**Molybdenum-doped crystals: substitution energy, distance to the site's neighbours and change in volume per atom**

The table below gives the substitution energy, distance to the site's neighbours and change in volume per atom of 13 molybdenum-doped crystals, calculated with PET-OMat-S in UPET.

| crystal | crystal structure | defect | substitution energy (eV) | mean distance to neighbours (Å) | change in volume (%) |
|---|---|---|---|---|---|
| Cu | fcc | Mo-doped, cell of 27 atoms | 1.9 | 2.5914 | 2.01 |
| Al4CoNiRu2 | R-3m | Mo-doped, cell of 32 atoms | 2.1 | 2.5896 | 1.06 |
| V5Si3 | P6_3/mcm | Mo-doped, cell of 32 atoms | 0.7 | 2.5165 | 0.84 |
| Fe2Ni | I4/mmm | Mo-doped, −2% biaxial strain in the (001) plane, cell of 27 atoms | 0.4 | 2.5519 | 0.76 |
| CrRh3 | Cu3Au type | Mo-doped, cell of 32 atoms | −0.4 | 2.6949 | 0.74 |
| InN | wurtzite | Mo-doped, cell of 36 atoms | 0.6 | 1.9577 | 0.53 |
| Tc | fcc | Mo-doped, cell of 27 atoms | 0.3 | 2.7695 | 0.43 |
| ZrTi2N3 | P-3m1 | Mo-doped, cell of 24 atoms | 2.8 | 2.1977 | 0.27 |
| Zr3VN4 | Pm-3m | Mo-doped, cell of 32 atoms | 1.3 | 2.3006 | 0.18 |
| Ti6Ni16Ge7 | Fm-3m | Mo-doped, cell of 29 atoms | 1.5 | 2.9306 | −0.36 |
| TaNb3N4 | P-6m2 | Mo-doped, cell of 32 atoms | 1.3 | 2.2123 | −0.47 |
| Ta2NbN3 | P-6 | Mo-doped, cell of 36 atoms | 1.8 | 2.1711 | −0.48 |
| TiSb2 | I4/mcm | Mo-doped, cell of 24 atoms | 1.4 | 2.9123 | −0.61 |

There is no evident connection between the distance to the site's neighbours and the substitution energy among these crystals.

The defects in question are neutral. In computing their energies, atoms are taken to be exchanged with the pure elements.